**Table of formation energy and mean nearest-neighbour distance for crystals of space group C2/m**

The following table gives formation energy and mean nearest-neighbour distance for 16 crystals of space group C2/m, as calculated by SevenNet at the SevenNet-0 level.

```
crystal     formation energy (eV/atom)  mean nearest-neighbour distance (Å)
Al5Ga                            0.011                                 2.83
Cu5Pt                           -0.063                                 2.54
Zr2V2WMo                        -0.143                                 2.79
HfZn3Al2Ga                      -0.147                                 2.81
Ge6SeS5                         -0.154                                 2.59
TaNbRe2                         -0.194                                 2.76
YGa6InN8                        -0.200                                 2.09
Pd3Sb4                          -0.394                                 2.75
Sn6SeS5                         -0.406                                 2.86
InAgO                           -0.430                                 2.16
ZrTiSi4                         -0.608                                 2.53
NbP2                            -0.704                                 2.48
YSc2AlInN5                      -1.251                                 2.19
Sc3InN4                         -1.421                                 2.25
Sc2Ge2O7                        -2.587                                 1.82
Ba2NdNbO6                       -3.013                                 2.21
```

The largest value of mean nearest-neighbour distance belongs to Sn6SeS5 (2.86 Å), the smallest to Sc2Ge2O7 (1.82 Å). Crystals with a larger mean nearest-neighbour distance tend to have a higher formation energy. The tendency does not hold for Sn6SeS5 compared with Cu5Pt. Although Sn6SeS5 has the larger mean nearest-neighbour distance (2.86 Å, against 2.54 Å for Cu5Pt), its formation energy of -0.406 eV/atom is lower than the -0.063 eV/atom of Cu5Pt. These calculations do not show whether all of these crystals can be made. Some exist only on paper.